For 18 crystals that contain lead we calculated the band gaps with HSEsol in VASP, and the table collects the results. These calculations use structures that were relaxed with a different method, rev-vdW-DF2. The column with the mean atomic mass needs no calculation at all. You can read it off the formula. One caution: from calculations like these we cannot tell whether all of these crystals can be made, and some of them exist only on paper.

```
crystal           band gap (eV)  mean atomic mass (u)
PbF2 (Pnma)                 5.5                    82
PbCl2 (P6_3mc)              3.8                    93
ScNbPb2O6 (Pmm2)            3.5                    65
PbBr2 (P6_3mc)              3.3                   122
MgPb3O4 (I4mm)              3.0                    89
PbTiO3 (P4mm)               2.9                    61
PbI2 (P6_3mc)               2.9                   154
PbI2 (CdI2 type)            2.8                   154
SnPbI2Br2 (R3m)             2.7                   123
SnPbO3 (P4mm)               2.4                    75
GePbO2 (Cm)                 2.2                    78
PbO (P4/nmm)                1.9                   112
PbS (Cmcm)                  1.6                   120
BePbS2 (P3m1)               0.8                    70
CdPbTe2 (P-3m1)             0.5                   144
PbSb2Te4 (R-3m)             0.4                   137
MgPbSeS (Pm)                0.3                    86
ZnPbSeS (P-6m2)             0.0                    96
```

Sorting by band gap tells you little about the mean atomic mass. The two don't follow each other in any obvious way in this set. The band gap is largest for PbF2 (5.5 eV) and smallest for ZnPbSeS (0.0 eV).

Here is a nice series: PbCl2 3.8 eV, PbBr2 3.3 eV, PbI2 (P6_3mc) 2.9 eV. One element moves down its group, and the band gap shrinks with each step. The 4 crystals that contain sulfur have a mean band gap of 0.7 eV. For the rest, the mean is 2.7 eV.